Data on films with (111) faces: surface energy and mean nearest-neighbour distance

For 12 films with (111) faces, the surface energy and mean nearest-neighbour distance were calculated with PET-OMAD-S using UPET, and the results are given below.

| crystal | crystal structure | film | surface energy (J/m²) | mean nearest-neighbour distance (Å) |
|---|---|---|---|---|
| Rb2PdCl6(111) | Fm-3m | 17.1 Å | 0.067 | 2.5651 |
| Cu3Au(111) | Cu3Au type | 6.4 Å | 1.390 | 2.5740 |
| Rb2WCl6(111) | Fm-3m | 11.4 Å | 0.077 | 2.5964 |
| NbIr3(111) | Cu3Au type | 4.5 Å | 2.509 | 2.5985 |
| TiPt3(111) | Cu3Au type | 6.8 Å | 1.874 | 2.7031 |
| Pd(111) | fcc | 6.8 Å | 1.556 | 2.7393 |
| Ti3Sn(111) | Cu3Au type | 9.6 Å | 1.518 | 2.7903 |
| LiAu3(111) | Cu3Au type | 6.9 Å | 0.913 | 2.7930 |
| Al(111) | fcc | 9.2 Å | 0.952 | 2.8343 |
| Sc3Sn(111) | Cu3Au type | 7.7 Å | 1.190 | 3.1052 |
| In(111) | fcc | 10.7 Å | 0.394 | 3.2592 |
| NaPb3(111) | Cu3Au type | 11.2 Å | 0.272 | 3.3011 |

The largest mean nearest-neighbour distance in the table belongs to NaPb3(111), at 3.3011 Å, and the smallest to Rb2PdCl6(111), at 2.5651 Å. No clear connection between the mean nearest-neighbour distance and the surface energy appears in these data. Although their mean nearest-neighbour distances are close (2.5964 Å for Rb2WCl6(111), 2.5985 Å for NbIr3(111)), the surface energy of Rb2WCl6(111) is 0.077 J/m² and that of NbIr3(111) is 2.509 J/m².